### The longitudinal speeds of sound of crystals of two elements

Calculations with MACE-MPA-0 in MACE gave the longitudinal speeds of sound of 7 crystals of two elements. These values are collected in the table. The mean atomic mass was worked out from the formula. The calculations did not produce it.

```
crystal    structure  mean atomic mass (u)  longitudinal speed of sound (km/s)
SnO2          rutile                  50.2                               6.558
Mg3Al     Cu3Au type                  25.0                               6.204
LaO        rock salt                  77.5                               5.667
MnFe2         I4/mmm                  55.5                               4.713
BaH2            Pnma                  46.4                               3.721
ZnTe     zinc blende                  96.5                               3.702
InBi        wurtzite                 161.9                               2.689
```

For SnO2, the longitudinal speed of sound is 6.558 km/s. No other crystal here reaches that. At the other end stands InBi, with 2.689 km/s. Where the longitudinal speed of sound is higher, the mean atomic mass is mostly lower. Check LaO and BaH2 for yourself. LaO has the higher longitudinal speed of sound (5.667 km/s, against 3.721 km/s for BaH2), yet its mean atomic mass (77.5 u) is higher than that of BaH2 (46.4 u).